# Computed shear modulus, elastic constant C33 and elastic constant C11 for crystals that contain germanium

The table covers 18 crystals that contain germanium. Each row gives the shear modulus, elastic constant C33 and elastic constant C11 as calculated with PBEsol in the unnamed plane-wave code.

```
crystal     structure  shear modulus (GPa)  C33 (GPa)  C11 (GPa)
Ta2Si3Ge         P4mm               140.63        408     276.52
Fe6Ge2B         P-62m                88.84        247     318.15
GePbC2           P3m1                88.05        313     252.68
W5Ge3        P6_3/mcm                86.29        419     392.84
GaRh3Ge2       P6/mmm                82.39        322     280.53
Pt4SiGe        P4/mmm                64.57        242     292.81
ZrTiGe         I4/mmm                52.47        273     160.09
ThPd2Ge2       I4/mmm                50.85        210     197.64
ThGeTe         I4/mmm                48.04        124     136.82
Si2Ge3Sn         P3m1                43.00        145     127.38
Ge2Sn            P3m1                32.42        111     102.22
GeSn2C         P6_3mc                31.65        157     105.47
Ge3Pb2C          P3m1                24.91        102      92.46
TiMoGe           P3m1                24.85        233     197.49
GeSn4            R-3m                22.78         85      77.63
In4GeSb2Se      I-42m                19.86         62      60.84
GePb         wurtzite                19.35         77      68.87
ZnAu2GeTe4        I-4                18.61         68      71.31
```

There is a tendency for the elastic constant C33 to be higher where the shear modulus is higher. Compare ThGeTe with TiMoGe: at 48.04 GPa against 24.85 GPa, the shear modulus of ThGeTe is higher, while its elastic constant C33 of 124 GPa is lower than the 233 GPa of TiMoGe. Of all entries, Ta2Si3Ge has the highest shear modulus (140.63 GPa), while the shear modulus of ZnAu2GeTe4 is lowest (18.61 GPa).